**Data for crystals that contain nitrogen: mean nearest-neighbour distance and minimum direct gap**

The following table contains calculated values of the mean nearest-neighbour distance and minimum direct gap for 9 crystals that contain nitrogen. The calculations were carried out in the unnamed code with PBEsol.

| crystal | structure | mean nearest-neighbour distance (Å) | minimum direct gap (eV) |
|---|---|---|---|
| InAlN2 | Pmc2_1 | 1.96 | 1.34 |
| Si5GeN8 | I-4 | 1.75 | 3.76 |
| Sc3InN4 | P4/mmm | 2.22 | 0.24 |
| Ca2PN3 | Cmce | 1.90 | 2.66 |
| AlGaInN3 | P3m1 | 1.95 | 0.82 |
| Li2SnN2 | P-3m1 | 2.09 | 2.26 |
| Si3GeSeN4O | P1 | 1.77 | 3.59 |
| Y2ScGaN4 | Cm | 2.17 | 1.25 |
| Y2Sc2InN5 | C2/m | 2.27 | 1.22 |

A larger mean nearest-neighbour distance tends to go with a smaller minimum direct gap in this table. Li2SnN2 and AlGaInN3 run against this tendency. Although Li2SnN2 has the larger mean nearest-neighbour distance (2.09 Å, compared with 1.95 Å for AlGaInN3), its minimum direct gap of 2.26 eV is larger than the 0.82 eV of AlGaInN3. Of the crystals listed, Y2Sc2InN5 has the largest mean nearest-neighbour distance, at 2.27 Å, and Si5GeN8 the smallest, at 1.75 Å.